Crystals that contain silver: band gap, effective electron mass and effective hole mass

For 6 crystals that contain silver, the band gap, effective electron mass and effective hole mass were calculated with TASK in GPAW 26.7.0 and are given in the table. The calculations were based on structures previously relaxed with HSE06.

| crystal | band gap (eV) | electron mass (mₑ) | hole mass (mₑ) |
|---|---|---|---|
| CdCuAgSiTe4 (I-4) | 1.126 | 0.133 | 0.3 |
| AlCd2AgS4 (I-42m) | 2.752 | 0.256 | 1.5 |
| Ag3P (ReO3 type) | 2.130 | 0.304 | 0.6 |
| MgCuAgSiS4 (I-4) | 2.914 | 0.321 | 1.0 |
| YAgS2 (P-42_1m) | 2.243 | 0.485 | 0.7 |
| YScAg2S4 (Cmm2) | 1.675 | 0.873 | 0.7 |

The largest band gap in the table is found for MgCuAgSiS4 (2.914 eV), the smallest for CdCuAgSiTe4 (1.126 eV). The effective hole mass mostly increases along with the band gap. This does not hold for Ag3P and YScAg2S4. The band gap of Ag3P is larger, 2.130 eV against 1.675 eV, while its effective hole mass is smaller, 0.6 mₑ against 0.7 mₑ.